The table below lists the refractive index, maximum zone-centre phonon frequency without LO shift and effective hole mass of 7 crystals that contain lanthanum, all calculated with PBEsol in VASP 6.6.1.

| crystal | long-wavelength refractive index | max. phonon at Γ, no LO shift (cm⁻¹) | hole mass (mₑ) |
|---|---|---|---|
| LaLuO3 (P-6m2) | 1.933 | 624.88 | 1.743 |
| LaLuO3 (R-3c) | 2.189 | 654.11 | 0.907 |
| LaScO3 (R-3c) | 2.262 | 690.32 | 0.811 |
| LaYScAlO6 (R3) | 2.135 | 711.57 | 1.796 |
| La2MgHfO6 (R-3) | 2.179 | 715.07 | 1.067 |
| CsLaMoO5 (P4/nmm) | 1.896 | 869.39 | 2.829 |
| La2SiGeO7 (Cm) | 1.856 | 951.65 | 1.504 |

- Of all the crystals listed, LaScO3 has the highest refractive index and La2SiGeO7 the lowest refractive index: 2.262 and 1.856, respectively.
- There is a general tendency for the effective hole mass to be smaller where the refractive index is higher, with some exceptions.
- A case that breaks the pattern is LaYScAlO6. Its refractive index is higher than that of La2SiGeO7 (2.135 vs. 1.856), and still its effective hole mass is larger, 1.796 mₑ against 1.504 mₑ for La2SiGeO7.